The table below lists elastic constant C33, volume per atom, elastic constant C11 and maximum zone-centre phonon frequency without LO shift for 13 crystals of three elements. These are calculated values, obtained with MACE-MPA-0 using MACE.

```json
[
  {"crystal": "In4NiAg (I422)", "C33 (GPa)": 81, "volume per atom (Å³)": 20.95, "C11 (GPa)": 90.8, "max. phonon at Γ, no LO shift (cm⁻¹)": 166},
  {"crystal": "Ba3Zr2Te7 (I4/mmm)", "C33 (GPa)": 64, "volume per atom (Å³)": 37.46, "C11 (GPa)": 74.8, "max. phonon at Γ, no LO shift (cm⁻¹)": 177},
  {"crystal": "CuPdSn2 (P-3m1)", "C33 (GPa)": 143, "volume per atom (Å³)": 20.08, "C11 (GPa)": 100.7, "max. phonon at Γ, no LO shift (cm⁻¹)": 198},
  {"crystal": "MnZnSe2 (P-6m2)", "C33 (GPa)": 62, "volume per atom (Å³)": 23.70, "C11 (GPa)": 77.4, "max. phonon at Γ, no LO shift (cm⁻¹)": 204},
  {"crystal": "CoNi6Cu (P4/mmm)", "C33 (GPa)": 274, "volume per atom (Å³)": 11.07, "C11 (GPa)": 276.6, "max. phonon at Γ, no LO shift (cm⁻¹)": 267},
  {"crystal": "Fe2Ni2Pt (R-3m)", "C33 (GPa)": 296, "volume per atom (Å³)": 12.72, "C11 (GPa)": 301.4, "max. phonon at Γ, no LO shift (cm⁻¹)": 268},
  {"crystal": "ZnPb2S3 (I4/mmm)", "C33 (GPa)": 25, "volume per atom (Å³)": 26.31, "C11 (GPa)": 55.5, "max. phonon at Γ, no LO shift (cm⁻¹)": 330},
  {"crystal": "AlGaS3 (R32)", "C33 (GPa)": 157, "volume per atom (Å³)": 18.22, "C11 (GPa)": 148.5, "max. phonon at Γ, no LO shift (cm⁻¹)": 350},
  {"crystal": "Al3FeCo4 (P4/mmm)", "C33 (GPa)": 289, "volume per atom (Å³)": 11.66, "C11 (GPa)": 278.8, "max. phonon at Γ, no LO shift (cm⁻¹)": 353},
  {"crystal": "Ta3RuC2 (P6_3/mmc)", "C33 (GPa)": 386, "volume per atom (Å³)": 12.97, "C11 (GPa)": 435.7, "max. phonon at Γ, no LO shift (cm⁻¹)": 548},
  {"crystal": "Y2Ga3N5 (R-3m)", "C33 (GPa)": 324, "volume per atom (Å³)": 11.69, "C11 (GPa)": 249.2, "max. phonon at Γ, no LO shift (cm⁻¹)": 549},
  {"crystal": "Th2ZrO6 (P-3m1)", "C33 (GPa)": 303, "volume per atom (Å³)": 13.68, "C11 (GPa)": 306.9, "max. phonon at Γ, no LO shift (cm⁻¹)": 592},
  {"crystal": "AlFeO3 (R3c)", "C33 (GPa)": 300, "volume per atom (Å³)": 9.66, "C11 (GPa)": 338.5, "max. phonon at Γ, no LO shift (cm⁻¹)": 614}
]
```

Of all the entries, Ta3RuC2 comes out with the highest elastic constant C11 (435.7 GPa) and ZnPb2S3 with the lowest (55.5 GPa). Crystals with a higher elastic constant C33 tend to have a higher elastic constant C11 as well, though this is a tendency rather than a strict rule. The trend does not hold everywhere. Y2Ga3N5 has a higher elastic constant C33 than Fe2Ni2Pt (324 GPa vs. 296 GPa), and still its elastic constant C11 (249.2 GPa) is lower than that of Fe2Ni2Pt (301.4 GPa). Averaged over the 3 entries that contain iron, the elastic constant C11 is 306.2 GPa, compared with 181.6 GPa for the remaining ones.